**Table of ionisation energy and minimum direct gap for films with (110) faces that contain silicon**

Here are 11 films with (110) faces that contain silicon with their ionisation energy and minimum direct gap, calculated with r2SCAN using VASP. For the geometries, I used structures relaxed with PBEsol.

```
crystal,crystal structure,film,ionisation energy (eV),minimum direct gap (eV)
Si(110),Ia-3,"9.3 Å, H-capped",4.6,0.59
SiGe7(110),C2/m,"13.0 Å, H-capped",4.6,0.85
SiGe(110),zinc blende,"7.9 Å, H-capped",4.7,1.48
ZrSiSeO3(110),–,"9 Å, Se at the surface",5.6,2.02
ZrSiSO3(110),–,"9 Å, S at the surface",6.7,2.64
Mg2HgSi3N6(110),–,"10 Å, Hg at the surface",5.8,2.69
Si3SeO5(110),–,"11 Å, Se at the surface",6.8,3.06
MgSiN2(110),–,"10 Å, Mg at the surface",5.5,3.33
SiGeO4(110),I4_1md,6.5 Å,8.9,3.53
ZrSiO4(110),–,"9 Å, O at the surface",8.2,4.94
SiO2(110),C222_1,4.3 Å,8.8,6.27
```

Although SiGeO4(110) and SiO2(110) are nearly matched in ionisation energy (8.9 eV and 8.8 eV), their minimum direct gap is quite different, 3.53 eV for SiGeO4(110) and 6.27 eV for SiO2(110). Broadly speaking, a crystal with a higher ionisation energy also has a larger minimum direct gap, but the pattern is not strict. ZrSiSO3(110) and MgSiN2(110) go the other way. The ionisation energy is 6.7 eV for ZrSiSO3(110) and 5.5 eV for MgSiN2(110), so higher for ZrSiSO3(110), but the minimum direct gap of ZrSiSO3(110) is smaller, 2.64 eV against 3.33 eV.